### Distance to the site's neighbours and change in volume per atom of point defects in crystals that contain tungsten

Below, 14 point defects in crystals that contain tungsten are compared by their distance to the site's neighbours and change in volume per atom. Every entry is a calculated result, obtained with PBE+D3(BJ) in GPAW 26.7.0.

| crystal | crystal structure | defect | mean distance to neighbours (Å) | change in volume (%) |
|---|---|---|---|---|
| WSe2 | P6_3/mmc | 6.25% Br, +1% biaxial strain in the (0001) plane | 2.6359 | 0.08 |
| W4SeS7 | P3m1 | 14.3% Cl | 2.5757 | 0.93 |
| NbWSeS3 | P3m1 | 16.7% Br | 2.6634 | 1.07 |
| W3MoS8 | Pmm2 | Sb-doped, cell of 24 atoms | 2.7676 | 2.37 |
| WMo3SeS7 | P3m1 | 16.7% Re | 2.3885 | −0.22 |
| WMoS4 | P-6m2 | 25% P | 2.4375 | −2.09 |
| WMoTe2Se2 | P3m1 | V-doped, cell of 24 atoms | 2.5810 | −0.64 |
| Nb2W2Se5S3 | P3m1 | 6.67% Cl | 2.5132 | −0.36 |
| WSnSe2S2 | P3m1 | Mo-doped, cell of 24 atoms | 2.5227 | −0.07 |
| WMoTeSe3 | P3m1 | Bi-doped, cell of 36 atoms | 2.8757 | 1.05 |
| WMoSe2S2 | P-6m2 | 12.5% As, +1.5% biaxial strain in the (0001) plane | 2.5416 | −1.14 |
| ReWSeS3 | P3m1 | 16.7% P | 2.4344 | −0.50 |
| W3MoSe8 | P-6m2 | I-doped, cell of 36 atoms | 2.7743 | 1.11 |
| WMoSeS3 | P3m1 | 16.7% Cl | 2.5785 | 1.03 |

The distance to the site's neighbours ranges from 2.3885 Å for WMo3SeS7 with 16.7% Re to 2.8757 Å for Bi-doped WMoTeSe3. Crystals with a larger distance to the site's neighbours tend to have a larger change in volume per atom as well. V-doped WMoTe2Se2 and Mo-doped WSnSe2S2 run against this tendency. V-doped WMoTe2Se2 has the larger distance to the site's neighbours (2.5810 Å against 2.5227 Å), yet its change in volume per atom is smaller (−0.64 % against −0.07 %). The mean distance to the site's neighbours is 2.5423 Å for the 10 crystals that contain sulfur. It is 2.7167 Å for all other crystals in the table.